In what follows, 6 point defects in crystals that contain selenium are compared by their outward shift of the neighbours and maximum shift of a host atom, all calculated with PET-MAD-S 1.6+D3(BJ) in UPET 0.3.1.

| crystal | crystal structure | defect | mean outward shift of neighbours (Å) | max. shift of a host atom (Å) |
|---|---|---|---|---|
| Sc2Sb4Te3Se6 | Cm | Sc vacancy (next to 6 Se), cell of 29 atoms | 0.166 | 0.653 |
| Na3SbSe4 | I-43m | Sb-on-Na antisite, cell of 32 atoms | 0.110 | 0.663 |
| W4SeS7 | Cm | S vacancy (site 5 of 7), cell of 23 atoms | 0.026 | 0.059 |
| Sn2SeS3 | Imm2 | S-on-Se antisite, cell of 24 atoms | -0.017 | 0.022 |
| WMoSe2S2 | P3m1 | S-on-Se antisite (site 3 of 4), cell of 36 atoms | -0.032 | 0.032 |
| Sb4Se3S3 | Pm | Sb vacancy (next to 3 S and 3 Se), cell of 39 atoms | -0.354 | 1.880 |

At the top of the range in outward shift of the neighbours stands the Sc vacancy in Sc2Sb4Te3Se6 with 0.166 Å, while the Sb vacancy in Sb4Se3S3, with -0.354 Å, sits at the bottom. No clear connection between the maximum shift of a host atom and the outward shift of the neighbours appears in these data.